Below are the heat capacity at 300 K, electronic permittivity, transverse speed of sound and longitudinal speed of sound of 7 crystals that contain barium, all computed with PBEsol using Quantum ESPRESSO 7.5.

| crystal | structure | isobaric heat capacity at 300 K (J/(K·mol of atoms)) | electronic relative permittivity | transverse speed of sound (km/s) | longitudinal speed of sound (km/s) |
|---|---|---|---|---|---|
| BaTe | rock salt | 25 | 6.3 | 1.85 | 3.3 |
| BaSe | rock salt | 25 | 5.5 | 2.12 | 3.7 |
| BaH2 | fluorite | 16 | 4.0 | 2.17 | 3.8 |
| Ba4SeS3 | Pm-3m | 25 | 5.1 | 2.34 | 4.1 |
| BaS | rock salt | 24 | 5.0 | 2.43 | 4.3 |
| BaO | rock salt | 24 | 4.3 | 2.52 | 4.6 |
| BaSnO3 | cubic perovskite | 21 | 5.0 | 3.68 | 6.3 |

Of all entries, BaTe has the highest electronic permittivity (6.3) and BaH2 the lowest electronic permittivity (4.0). A higher heat capacity at 300 K tends to go with a higher electronic permittivity.

BaO and BaSnO3 are an exception. With 24 J/(K·mol of atoms) against 21 J/(K·mol of atoms), BaO has the higher heat capacity at 300 K, yet its electronic permittivity of 4.3 is lower than the 5.0 of BaSnO3. With one element replaced by the next in its group, the electronic permittivity goes up each time: BaO 4.3, BaS 5.0, BaSe 5.5, BaTe 6.3.